Listed below are 11 crystals that contain strontium together with their band gaps, as calculated with HSE06@PBE using GPAW. Structural relaxation preceded these calculations and was performed with PBE. The column with the mean atomic mass is derived from the formula and not from any calculation.

| crystal | structure | band gap (eV) | mean atomic mass (u) |
|---|---|---|---|
| Sr3GaN3 | P6_3/m | 1.458 | 53.5 |
| KSrBr3 | P4/mbm | 5.047 | 73.3 |
| SrLi4S2Br2 | P4/mmm | 3.829 | 37.7 |
| KSrI3 | P4/mbm | 4.324 | 101.5 |
| SrCaHf2O6 | P4/mmm | 5.524 | 58.1 |
| SrSb2O6 | P-31m | 4.459 | 47.5 |
| BaSrCaMgSi2O8 | P3m1 | 6.451 | 33.8 |
| SrCa3Hg2Sn2 | P-4m2 | 0.298 | 105.8 |
| SrI2 | Pnma | 4.714 | 113.8 |
| BaSrCl2F2 | Imma | 7.091 | 55.6 |
| Ba3SrO4 | Pm-3m | 3.626 | 70.5 |

The band gap and the mean atomic mass show no clear relation in this table. The band gap ranges from 0.298 eV for SrCa3Hg2Sn2 to 7.091 eV for BaSrCl2F2. Averaged over the 3 crystals that contain barium, the band gap is 5.723 eV. For the remaining crystals the mean is 3.707 eV.